# Computed density and minimum direct gap of crystals that contain potassium

Listed are 8 crystals that contain potassium with their density and minimum direct gap, as calculated in VASP 6.6.1 with PBEsol.

| crystal | density (g/cm³) | minimum direct gap (eV) |
|---|---|---|
| K2HgSnTe4 (I-42m) | 5.7 | 0.599 |
| KCuTe (P6_3/mmc) | 4.6 | 0.661 |
| KLaHf2S6 (P4/mmm) | 5.1 | 0.693 |
| K2LaScTe4 (C2/m) | 4.6 | 1.127 |
| K2HfSb2S6 (P-3) | 4.0 | 1.786 |
| KCuH2O2 (C2) | 2.7 | 2.413 |
| K2LaCuCl6 (Fm-3m) | 2.9 | 2.439 |
| CsKICl (P4/mmm) | 3.1 | 3.930 |

In density, the table spanned 2.7 g/cm³ (KCuH2O2) to 5.7 g/cm³ (K2HgSnTe4). A tendency showed between density and minimum direct gap: as one rose, the other mostly fell.

CsKICl and KCuH2O2 did not fit the tendency. CsKICl had the higher density, 3.1 g/cm³ against 2.7 g/cm³, and still the larger minimum direct gap, 3.930 eV against 2.413 eV. Of the crystals listed, 3 contain tellurium. Their mean density was 5.0 g/cm³, that of the others 3.6 g/cm³.